For 8 crystals that contain sulfur, the table gives the volume per atom, minimum direct gap and density as calculated with vdW-DF-cx in VASP 6.6.1. Only the mean atomic mass comes from the formula. It is not an outcome of the calculations.

<table>
<tr><th>crystal</th><th>structure</th><th>volume per atom (Å³)</th><th>minimum direct gap (eV)</th><th>mean atomic mass (u)</th><th>density (g/cm³)</th></tr>
<tr><td>MoSeS</td><td>P-6m2</td><td>18.743</td><td>0.9</td><td>69.0</td><td>6.1</td></tr>
<tr><td>WSeS</td><td>P-6m2</td><td>18.898</td><td>1.0</td><td>98.3</td><td>8.6</td></tr>
<tr><td>ZrS2</td><td>CdI2 type</td><td>22.028</td><td>1.5</td><td>51.8</td><td>3.9</td></tr>
<tr><td>HfSeS</td><td>P3m1</td><td>22.982</td><td>1.5</td><td>96.5</td><td>7.0</td></tr>
<tr><td>SnSeS</td><td>P3m1</td><td>24.153</td><td>1.2</td><td>76.6</td><td>5.3</td></tr>
<tr><td>Ga4TeSe2S</td><td>P3m1</td><td>24.997</td><td>0.5</td><td>74.6</td><td>5.0</td></tr>
<tr><td>CdS</td><td>R3m</td><td>25.092</td><td>1.1</td><td>72.2</td><td>4.8</td></tr>
<tr><td>ZnPbS2</td><td>P3m1</td><td>25.629</td><td>1.5</td><td>84.2</td><td>5.5</td></tr>
</table>

- No crystal here exceeds WSeS in density, and none falls below ZrS2.
- On the whole, a higher density goes with a higher mean atomic mass.
- The tendency does not hold for MoSeS and SnSeS. Although MoSeS has a higher density (6.1 g/cm³, compared with 5.3 g/cm³), its mean atomic mass is lower: 69.0 u against 76.6 u.
- That SnSeS is less dense than MoSeS although its atoms are heavier is explained by the space they occupy. Each atom of SnSeS takes 24.153 Å³, each atom of MoSeS only 18.743 Å³.
- The 5 crystals that contain selenium have a mean density of 6.4 g/cm³, the others one of 4.7 g/cm³.